We ran LDA calculations in CP2K 2026.2 for 10 crystals that contain lead. The table shows the resulting densities of states near the Fermi level. Before the calculations, the structures were relaxed with PBE. The column with mean atomic mass needs no calculation. The formula fixes it.

```json
[
  {"crystal": "Cu2PbAsP", "structure": "P4mm", "DOS within 0.2 eV of the Fermi level (states/eV per atom)": 0.356, "mean atomic mass (u)": 88.04},
  {"crystal": "Cr3Fe3Pb2", "structure": "P-6m2", "DOS within 0.2 eV of the Fermi level (states/eV per atom)": 2.002, "mean atomic mass (u)": 92.24},
  {"crystal": "Si5Pb3", "structure": "R3m", "DOS within 0.2 eV of the Fermi level (states/eV per atom)": 0.090, "mean atomic mass (u)": 95.25},
  {"crystal": "Sc2Pb", "structure": "P6_3/mmc", "DOS within 0.2 eV of the Fermi level (states/eV per atom)": 1.654, "mean atomic mass (u)": 99.04},
  {"crystal": "TiSnPb3C3", "structure": "P3m1", "DOS within 0.2 eV of the Fermi level (states/eV per atom)": 0.544, "mean atomic mass (u)": 103.03},
  {"crystal": "YScPb", "structure": "I4/mmm", "DOS within 0.2 eV of the Fermi level (states/eV per atom)": 1.349, "mean atomic mass (u)": 113.69},
  {"crystal": "CaMnPb2", "structure": "I4/mmm", "DOS within 0.2 eV of the Fermi level (states/eV per atom)": 0.711, "mean atomic mass (u)": 127.35},
  {"crystal": "FePb", "structure": "P2_13", "DOS within 0.2 eV of the Fermi level (states/eV per atom)": 1.021, "mean atomic mass (u)": 131.52},
  {"crystal": "Ca2SnPb3Sb2", "structure": "P-4m2", "DOS within 0.2 eV of the Fermi level (states/eV per atom)": 0.556, "mean atomic mass (u)": 133.00},
  {"crystal": "ZnPb2", "structure": "I4/mcm", "DOS within 0.2 eV of the Fermi level (states/eV per atom)": 0.417, "mean atomic mass (u)": 159.93}
]
```

The mean atomic mass and the density of states near the Fermi level show no clear relation in this table. Cr3Fe3Pb2 has the highest density of states near the Fermi level, at 2.002 states/eV per atom. Si5Pb3 has the lowest density of states near the Fermi level, at 0.090 states/eV per atom.